Crystals that contain boron: density and mean nearest-neighbour distance

Below are 13 crystals that contain boron. The columns give their density and mean nearest-neighbour distance. These values come from AM05 calculations in VASP. The mean atomic mass is not a calculated result. It follows from the formula.

```
crystal,structure,density (g/cm³),mean atomic mass (u),mean nearest-neighbour distance (Å)
SiB6,Pm-3m,2.218,13,1.84
Al3BP2N2,P-4m2,2.938,23,1.95
ScAl4BN6,P3m1,3.314,21,1.82
AlBN2,P3m1,3.331,16,1.64
AlBN2,P-4m2,3.393,16,1.69
GaBP2,P-4m2,3.824,36,2.10
YAlBN3,P3m1,4.206,28,1.79
GaBPN,P3m1,4.456,31,1.77
Al2BSb2As,P3m1,4.525,64,2.37
InB2PN2,I-4m2,5.079,33,1.82
VB2,P6/mmm,5.245,24,1.91
GaBAs2,R3m,5.313,58,2.17
In3BP2N2,P-4m2,5.573,56,2.12
```

Crystals with a higher density mostly have a higher mean atomic mass as well. This is a tendency, not a strict rule. An exception: VB2 has a density of 5.245 g/cm³, above the 3.824 g/cm³ of GaBP2. Its mean atomic mass, 24 u, is lower than the 36 u of GaBP2. Why is GaBP2 less dense than VB2 despite its heavier atoms? The answer is the volume per atom. It is 15.467 Å³ for GaBP2 and 7.657 Å³ for VB2. Density is the mean atomic mass over this volume. The volume difference is the whole reason.